Values of gap between filled and empty levels and defect formation energy for a set of silicon vacancies in crystals that contain nitrogen

Here are 6 silicon vacancies in crystals that contain nitrogen with their gap between filled and empty levels and defect formation energy, calculated with PBE using CP2K.

| crystal | crystal structure | defect | gap between filled and empty levels (eV) | defect formation energy (eV) |
|---|---|---|---|---|
| Ge2SiN4 | Imma | Si vacancy, cell of 27 atoms | 1.70 | 8.365 |
| Si3N4 | P31c | Si vacancy (site 1 of 2), cell of 27 atoms | 0.58 | 9.581 |
| Si2N2O | Cmc2_1 | Si vacancy, cell of 29 atoms | 0.38 | 12.012 |
| Si5GeN8 | I-4 | Si vacancy (site 2 of 2), cell of 27 atoms | 0.05 | 9.808 |
| Si3Ge3N8 | Imm2 | Si vacancy (4-fold site), cell of 27 atoms | 0.00 | 8.638 |
| Si2GeN4 | Imma | Si vacancy (4-fold site), cell of 27 atoms | 0.00 | 8.974 |

For these crystals, the gap between filled and empty levels does not follow the defect formation energy in any obvious way. These are neutral defects. The energies assume the atoms are exchanged with the pure elements.